The table lists the elastic constant C33, mean nearest-neighbour distance and maximum zone-centre phonon frequency without LO shift of 8 crystals of space group P4/mmm, which we calculate with CHGNet 0.3.0 in the chgnet package.

```
crystal	C33 (GPa)	mean nearest-neighbour distance (Å)	max. phonon at Γ, no LO shift (cm⁻¹)
SrTiRu2O6	480.2	2.07	757.04
CrSO6	339.5	1.68	1144.12
Sr2HfMnO6	292.2	2.12	646.07
NiSnPF	287.6	2.23	329.72
Sr2ZrMnO6	276.2	2.13	620.50
Sr2TiMnO6	244.9	2.10	591.53
CuSnPF	238.2	2.28	288.59
Sr2TiCoO6	159.1	2.10	603.95
```

The table shows a tendency for the maximum zone-centre phonon frequency without LO shift to increase with the elastic constant C33. NiSnPF departs from this tendency. Its elastic constant C33 is higher than that of Sr2TiCoO6 (287.6 GPa against 159.1 GPa), but its maximum zone-centre phonon frequency without LO shift is lower (329.72 cm⁻¹ against 603.95 cm⁻¹). The elastic constant C33 is highest for SrTiRu2O6, at 480.2 GPa, and lowest for Sr2TiCoO6, at 159.1 GPa. Along the series Sr2TiMnO6 244.9 GPa, Sr2ZrMnO6 276.2 GPa, Sr2HfMnO6 292.2 GPa, where only one element moves down its group, the elastic constant C33 rises at each step.